## Table of point defects in crystals that contain calcium with their density of states near the Fermi level and distance to the site's neighbours

Here are 13 point defects in crystals that contain calcium with their density of states near the Fermi level and distance to the site's neighbours. The values come from PBEsol calculations run in VASP.

```
crystal	crystal structure	defect	DOS within 0.4 eV of the Fermi level (states/eV per atom)	mean distance to neighbours (Å)
CaMgNi4	F-43m	Cu-doped, cell of 24 atoms	0.864	2.469
Ca3AuN	Pm-3m	25% C	0.555	2.443
Ca2SnPCl3	P4/mmm	Se-doped, cell of 28 atoms	0.160	2.962
CaPd2Ge2	I4/mmm	Hf-doped, cell of 25 atoms	0.525	3.228
CaCdPb	P-62m	16.7% Sc	0.308	3.555
CaIn2	P6_3/mmc	25% Ag	0.489	3.144
Ca2LiTl	Heusler	Mg-doped, cell of 32 atoms	0.599	3.398
CaTi2S4	P2/m	25% Pb	0.415	2.740
CaCuO2	P4/mmm	Na-doped, cell of 32 atoms	0.231	2.551
CaGaAgSb2	P3m1	Lu-doped, cell of 30 atoms	0.302	3.408
CaSi2	R-3m	12.5% Sb, −1.2% biaxial strain in the (0001) plane	0.328	2.595
CaAgGe	P-62m	16.7% In	0.437	3.125
CaSiGe	R3m	12.5% Sb	0.310	2.638
```

The density of states near the Fermi level and the distance to the site's neighbours don't appear to be related in any obvious way here. CaCdPb with 16.7% Sc has the largest distance to the site's neighbours in the table (3.555 Å), and Ca3AuN with 25% C has the smallest distance to the site's neighbours (2.443 Å). With 0.308 states/eV per atom and 0.310 states/eV per atom, CaCdPb with 16.7% Sc and CaSiGe with 12.5% Sb are almost level in density of states near the Fermi level. Their distance to the site's neighbours is another matter: 3.555 Å against 2.638 Å.